The table below gives the elastic constant C13 and maximum zone-centre phonon frequency without LO shift of 8 crystals of space group P4mm that contain germanium, all calculated with PET-OMat-S in UPET 0.3.1.

| crystal | C13 (GPa) | max. phonon at Γ, no LO shift (cm⁻¹) |
|---|---|---|
| Ti2V2SiGe | 92.09 | 379 |
| Ni2Pt2Si3Ge | 127.86 | 425 |
| FeCo3Ni3Ge | 124.26 | 279 |
| Zr2V2SiGe | 87.02 | 355 |
| IrRuSiGe | 135.27 | 393 |
| KSrAl7Ge | 33.93 | 346 |
| Ru4GeP | 161.34 | 423 |
| Hf2V2SiGe | 94.73 | 364 |

There is a general tendency for the elastic constant C13 to be higher in crystals with a higher maximum zone-centre phonon frequency without LO shift. The tendency does not hold for Ti2V2SiGe and FeCo3Ni3Ge. With a maximum zone-centre phonon frequency without LO shift of 379 cm⁻¹, Ti2V2SiGe exceeds FeCo3Ni3Ge (279 cm⁻¹), while its elastic constant C13 of 92.09 GPa is lower than the 124.26 GPa of FeCo3Ni3Ge. The maximum zone-centre phonon frequency without LO shift ranges from 279 cm⁻¹ for FeCo3Ni3Ge to 425 cm⁻¹ for Ni2Pt2Si3Ge. Whether every one of these crystals can actually be made is not shown by such calculations. Some are known only on paper.